Work function and surface energy of films that contain copper

Below are work function and surface energy for 13 films that contain copper. The values come from PBE calculations run in Quantum ESPRESSO 7.5.

| crystal | crystal structure | film | work function (eV) | surface energy (J/m²) |
|---|---|---|---|---|
| Al2CoCuRu2(100) | Cmmm | 6.2 Å | 4.7 | 2.157 |
| Fe2NiCu(110) | P4/mmm | 7.1 Å | 4.5 | 2.041 |
| NiCu(110) | CsCl type | 6.0 Å | 5.0 | 1.768 |
| NiCu5(010) | C2/m | 3.6 Å | 4.8 | 1.617 |
| NiCu4(001) | C2/m | 10.9 Å | 4.5 | 1.554 |
| CuAu2Pt3(100) | C2/m | 8.6 Å | 5.3 | 1.517 |
| Al2Cu3(001) | C2/m | 12.9 Å | 4.2 | 1.396 |
| CaCu2Si2(100) | I4/mmm | 4.1 Å | 3.8 | 1.149 |
| Al7Cu(11-20) | R-3m | 7.1 Å | 4.0 | 0.982 |
| Sr2CuBr2O2(100) | I4/mmm | 6.0 Å | 4.4 | 0.954 |
| LaCu2Sn2(100) | P4/nmm | 9.0 Å | 4.0 | 0.901 |
| Al3Cu(111) | Cu3Au type | 6.8 Å | 4.1 | 0.751 |
| MgCuAs(001) | P4/nmm | 19.0 Å | 3.3 | 0.554 |

Sorting by surface energy brings out a trend. A higher surface energy generally means a larger work function. Against the trend, Fe2NiCu(110) has a higher surface energy than CuAu2Pt3(100), 2.041 J/m² against 1.517 J/m², and a work function that is smaller, 4.5 eV against 5.3 eV. Split the table into the 4 crystals that contain nickel and the rest. The mean work function is 4.7 eV in the first group and 4.2 eV in the second.